### The density of states near the Fermi level and degree of spin polarisation near the Fermi level of crystals that contain nickel from calculation

Below are the density of states near the Fermi level and degree of spin polarisation near the Fermi level of 10 crystals that contain nickel. They were calculated, not measured. The method was revPBE, and the program was FLEUR. The calculations used structures relaxed earlier with PBEsol.

```
crystal,structure,DOS within 0.2 eV of the Fermi level (states/eV per atom),degree of spin polarisation (%)
Fe3Ni3C2,C2,0.8,29.75
Al2Co3Ni3,P-6m2,1.1,74.50
MnNi6Pt,Pmm2,1.3,60.56
Fe2Ni,CdI2 type,1.2,53.26
Fe3Co2Ni,P-3m1,1.2,75.49
FeCoNiPd,Pmmm,0.7,55.50
Co2NiRu3,P-3m1,1.3,5.69
Fe2CoNi,Heusler,1.4,80.24
CoNiPtRu,Pmmm,1.5,5.97
MnCoNiPt,Pmmm,1.1,31.72
```

No clear tendency links the density of states near the Fermi level to the degree of spin polarisation near the Fermi level here. Sorted by degree of spin polarisation near the Fermi level, the table starts with Co2NiRu3 at 5.69 %. It ends with Fe2CoNi at 80.24 %.